Worked example with point defects in crystals that contain iron and their maximum shift of a host atom and outward shift of the neighbours

We calculated the maximum shift of a host atom and outward shift of the neighbours for 14 point defects in crystals that contain iron and collected the results in the table below. The method was MACE-MPA-0, and the program was MACE.

<table>
<tr><th>crystal</th><th>crystal structure</th><th>defect</th><th>max. shift of a host atom (Å)</th><th>mean outward shift of neighbours (Å)</th></tr>
<tr><td>Ba3FeBi2O9</td><td>P-3m1</td><td>O vacancy (next to 2 Bi), cell of 29 atoms</td><td>0.37</td><td>-0.14</td></tr>
<tr><td>NbFeSb</td><td>half-Heusler</td><td>Fe vacancy, cell of 23 atoms</td><td>0.03</td><td>-0.02</td></tr>
<tr><td>TaFeSb</td><td>I-4m2</td><td>Ta-on-Fe antisite, −0.5% biaxial strain in the (001) plane, cell of 24 atoms</td><td>0.20</td><td>0.15</td></tr>
<tr><td>AlFe3H</td><td>Pm-3m</td><td>Fe vacancy, cell of 39 atoms</td><td>0.07</td><td>-0.07</td></tr>
<tr><td>FeNi</td><td>P4/mmm</td><td>Ni vacancy, cell of 31 atoms</td><td>0.03</td><td>-0.02</td></tr>
<tr><td>FeCoNi</td><td>P3m1</td><td>Fe vacancy, cell of 26 atoms</td><td>0.05</td><td>-0.03</td></tr>
<tr><td>Mg2FeH6</td><td>Fm-3m</td><td>H vacancy, cell of 35 atoms</td><td>0.06</td><td>0.02</td></tr>
<tr><td>FeRuBi2O6</td><td>R3</td><td>O vacancy (4-fold site), cell of 29 atoms</td><td>0.27</td><td>-0.10</td></tr>
<tr><td>Lu2Al3Fe</td><td>R-3m</td><td>Al vacancy, cell of 23 atoms</td><td>0.14</td><td>0.02</td></tr>
<tr><td>Al3FeCo4</td><td>Im-3m</td><td>Co vacancy, cell of 31 atoms</td><td>0.07</td><td>-0.05</td></tr>
<tr><td>FeCoB</td><td>Ima2</td><td>Fe vacancy, +1.5% biaxial strain in the (001) plane, cell of 23 atoms</td><td>0.08</td><td>-0.03</td></tr>
<tr><td>FeS2</td><td>Pa-3</td><td>Fe vacancy, cell of 23 atoms</td><td>0.09</td><td>0.09</td></tr>
<tr><td>Fe2Co3</td><td>I4/mmm</td><td>Co vacancy (8-fold site), cell of 24 atoms</td><td>0.09</td><td>-0.07</td></tr>
<tr><td>Fe6PdPt</td><td>P4/mmm</td><td>Pd vacancy, cell of 31 atoms</td><td>0.07</td><td>-0.06</td></tr>
</table>

The outward shift of the neighbours was largest for the Ta-on-Fe antisite in TaFeSb at 0.15 Å and smallest for the O vacancy in Ba3FeBi2O9 at -0.14 Å. We also compared the maximum shift of a host atom with the outward shift of the neighbours, but in this table the two showed no clear relation.